## Films that contain zinc: ionisation energy, band gap and electron affinity

The following table contains calculated values of the ionisation energy, band gap and electron affinity for 9 films that contain zinc. The calculations were carried out in SIESTA with LDA. Prior to these calculations, all structures were relaxed with PBEsol.

```
crystal             crystal structure   film  ionisation energy (eV)  band gap (eV)  electron affinity (eV)
ScZnGaO4(11-20)                   R3m  6.5 Å                     6.4           2.78                   3.601
Zn4HgTe2Se3(11-20)                R3m  4.2 Å                     5.8           2.43                   3.396
Ba2ZnO3(001)                     C2/c  6.2 Å                     3.7           2.30                   1.422
ZnTe(10-10)                    P6_3mc  3.7 Å                     5.7           2.13                   3.553
MgZn2CdO4(11-20)                 P3m1  6.6 Å                     5.8           1.38                   4.426
ZnGeP2(110)                     I-42d  3.8 Å                     5.7           1.28                   4.469
Zn3Hg2Te5(100)                  I-4m2  8.8 Å                     5.1           1.23                   3.900
MgZnCd2O4(11-20)                 P3m1  5.1 Å                     5.7           1.17                   4.515
Mg3Zn2O5(100)                    C2/m  8.7 Å                     4.3           0.18                   4.068
```

Crystals with a larger band gap mostly have a smaller electron affinity. This does not hold for ScZnGaO4(11-20) and Ba2ZnO3(001). The band gap of ScZnGaO4(11-20) is larger (2.78 eV against 2.30 eV), but its electron affinity is larger (3.601 eV against 1.422 eV).

MgZn2CdO4(11-20) and Zn3Hg2Te5(100) constitute a further counterexample. The larger band gap is obtained for MgZn2CdO4(11-20), at 1.38 eV compared with 1.23 eV for Zn3Hg2Te5(100). Nevertheless, the electron affinity of MgZn2CdO4(11-20) (4.426 eV) is larger than the 3.900 eV calculated for Zn3Hg2Te5(100). ScZnGaO4(11-20) is found to have the largest band gap in the table (2.78 eV), while Mg3Zn2O5(100) has the smallest (0.18 eV). The 3 crystals that contain magnesium have a mean band gap of 0.91 eV, the others one of 2.02 eV.